Calculated minimum direct gap and mean nearest-neighbour distance for crystals that contain hafnium

This brief covers 16 crystals that contain hafnium. The minimum direct gap and mean nearest-neighbour distance in the table come from my PBE calculations in VASP. The mean atomic mass is not a calculated result. It follows directly from the formula. Caveat: calculations of this kind say nothing about whether all of these crystals can be made, and some have only been described on paper.

| crystal | minimum direct gap (eV) | mean atomic mass (u) | mean nearest-neighbour distance (Å) |
|---|---|---|---|
| HfSn3O8 (Pmm2) | 1.47 | 55 | 2.0434 |
| HfGe3O8 (Cmmm) | 1.58 | 44 | 1.9346 |
| Hf2Ti3O10 (R-3m) | 1.59 | 44 | 2.0813 |
| CsScHf2O6 (P4/mmm) | 2.06 | 63 | 2.1981 |
| HfTi3O8 (C222) | 2.26 | 38 | 1.9549 |
| ZrHf2TiO8 (P-4m2) | 2.29 | 52 | 2.0284 |
| HfSi2N4 (Pm) | 2.49 | 42 | 1.7968 |
| Hf3SiO8 (Immm) | 2.70 | 58 | 1.9266 |
| CsYHf2O6 (P4/mmm) | 3.24 | 67 | 2.2148 |
| CsLaHf2O6 (P4/mmm) | 3.46 | 72 | 2.2407 |
| RbLaHf2O6 (P4/mmm) | 3.62 | 68 | 2.2294 |
| HfPbO2F2 (R3m) | 3.62 | 76 | 2.1802 |
| HfSnO4 (I-4) | 3.66 | 60 | 1.9389 |
| KLaHf2O6 (Amm2) | 3.83 | 63 | 2.1920 |
| KLaHf2O6 (I-42m) | 4.04 | 63 | 2.1971 |
| Sr2Hf7O16 (R-3) | 4.70 | 67 | 2.1178 |

- The mean nearest-neighbour distance is largest for CsLaHf2O6 and smallest for HfSi2N4, at 2.2407 Å and 1.7968 Å respectively.
- The mean nearest-neighbour distance and the mean atomic mass tend to rise together in this table.
- Hf2Ti3O10 and HfSnO4 do not fit the tendency. With 2.0813 Å against 1.9389 Å, Hf2Ti3O10 has the larger mean nearest-neighbour distance, while its mean atomic mass of 44 u is lower than the 60 u of HfSnO4.
- HfTi3O8 and HfSnO4 share almost the same mean nearest-neighbour distance, at 1.9549 Å and 1.9389 Å, but their mean atomic mass differs, 38 u for HfTi3O8 and 60 u for HfSnO4.